### Table of electron affinity, ionisation energy and minimum direct gap for sheets that contain selenium

This table gives electron affinity, ionisation energy and minimum direct gap for 9 sheets that contain selenium, all values calculated with PBEsol+D3 in SIESTA. Before these calculations, the structures were relaxed with PBE+D3(BJ).

```
crystal,form,electron affinity (eV),ionisation energy (eV),minimum direct gap (eV)
BiSb5Te6Se3,single layer,4.275,5.0,0.995
As2Se3,single layer,4.301,5.1,0.948
BiSb3Te4Se2,single layer,4.350,5.1,1.042
GaSe,4 layers,3.983,5.1,1.165
MgIn2Se4,2 layers,4.782,5.3,0.503
Bi2Sb2Te3Se3,single layer,4.582,5.3,1.022
BiSbTeSe2,2 layers,4.853,5.5,0.695
In2SeS,2 layers,4.504,5.8,1.273
Sn3Se2S4,2 layers,5.266,6.4,1.135
```

In most cases the ionisation energy is higher where the electron affinity is larger. MgIn2Se4 departs from this: its electron affinity is larger than that of In2SeS (4.782 eV against 4.504 eV), yet its ionisation energy is lower (5.3 eV against 5.8 eV). Among these crystals the ionisation energy is highest for Sn3Se2S4 (6.4 eV) and lowest for BiSb5Te6Se3 (5.0 eV).